The following table gives the maximum atomic spin moment and maximum gap near the Fermi level of 15 point defects in crystals that contain copper, as calculated in the unnamed plane-wave code with r2SCAN+rVV10.

```
crystal	crystal structure	defect	max. spin moment of an atom (μB)	max. gap near the Fermi level (eV)
Zn2AlCuS4	I-42m	Ge-doped, cell of 40 atoms	0.174	0.830
Cu2ZnSnS4	I-42m	Fe-doped, cell of 32 atoms	3.275	0.314
BaCu2O2	I4_1/amd	Co-doped, cell of 30 atoms	1.799	0.993
YCuO2	R-3m	Cd-doped, cell of 28 atoms	0.119	1.386
Ba2CuO2F	R-3m	Ni-doped, cell of 42 atoms	0.826	1.276
CuHClF	R3m	Co-doped, −1% biaxial strain in the (0001) plane, cell of 32 atoms	1.842	0.757
InCuO2	R-3m	P-doped, cell of 28 atoms	0.112	0.783
GaCuSe2	I-42d	Cr-doped, cell of 32 atoms	3.946	0.250
GaCuTe2	I-42d	Co-doped, +1.6% biaxial strain in the (001) plane, cell of 32 atoms	1.853	0.326
CuSiO3	Pmma	Fe-doped, cell of 30 atoms	3.802	0.729
CuInS2	I-42d	Fe-doped, cell of 32 atoms	3.603	0.271
CrCuS2	R3m	S interstitial, cell of 29 atoms	2.739	0.588
CuSbS2	Pnma	Mn-doped, cell of 32 atoms	4.170	0.716
AlCuO2	P6_3/mmc	Fe-doped, cell of 32 atoms	2.789	0.504
Cu2SiS3	Cc	Fe-doped, cell of 36 atoms	3.426	0.430
```

- The maximum atomic spin moment and the maximum gap near the Fermi level mostly move in opposite directions. A crystal with a larger maximum atomic spin moment usually has a smaller maximum gap near the Fermi level.
- One exception: Fe-doped CuSiO3 has a larger maximum atomic spin moment than Co-doped GaCuTe2 (3.802 μB against 1.853 μB), while the maximum gap near the Fermi level of Fe-doped CuSiO3 is larger (0.729 eV against 0.326 eV).
- The same departure from the tendency is seen for Mn-doped CuSbS2 relative to Fe-doped Cu2ZnSnS4. Mn-doped CuSbS2 has a larger maximum atomic spin moment, 4.170 μB as opposed to 3.275 μB. Its maximum gap near the Fermi level is nevertheless larger, at 0.716 eV compared with 0.314 eV for Fe-doped Cu2ZnSnS4.
- Of the crystals in the table, Cd-doped YCuO2 has the largest maximum gap near the Fermi level, at 1.386 eV, and Cr-doped GaCuSe2 has the smallest, at 0.250 eV.